Here you will find calculated values of the minimum optical phonon frequency, Poisson's ratio and density for 8 crystals that contain tellurium. The calculations were done with PBE in VASP.

```
crystal      structure  min. optical phonon at Γ (cm⁻¹)  Poisson's ratio  density (g/cm³)
HgCdTe2            R3m                            23.47           0.3333             6.45
Zn2Cd2Te3Se        R3m                            26.44           0.3132             5.44
MgHgTeSe          P3m1                            31.67           0.3405             5.61
MgCd2Te3         I-4m2                            37.69           0.3331             4.91
Ge2Sn2Te3Se         Cm                            37.97           0.2462             5.94
Zn3Te2Se          Imm2                            56.44           0.2842             5.35
LiAlTe2           R-3m                            60.73           0.2244             4.86
RuTe2             Pa-3                            98.60           0.2232             8.78
```

The Poisson's ratio ranges from 0.2232 for RuTe2 to 0.3405 for MgHgTeSe. The minimum optical phonon frequency and the Poisson's ratio tend to run in opposite directions here: a higher minimum optical phonon frequency usually comes with a lower Poisson's ratio.

Compare MgHgTeSe with HgCdTe2. Although MgHgTeSe has the higher minimum optical phonon frequency (31.67 cm⁻¹, against 23.47 cm⁻¹ for HgCdTe2), its Poisson's ratio of 0.3405 is higher than the 0.3333 of HgCdTe2. For the 3 crystals in the table that contain cadmium, the Poisson's ratio averages 0.3265, while the remaining crystals average 0.2637.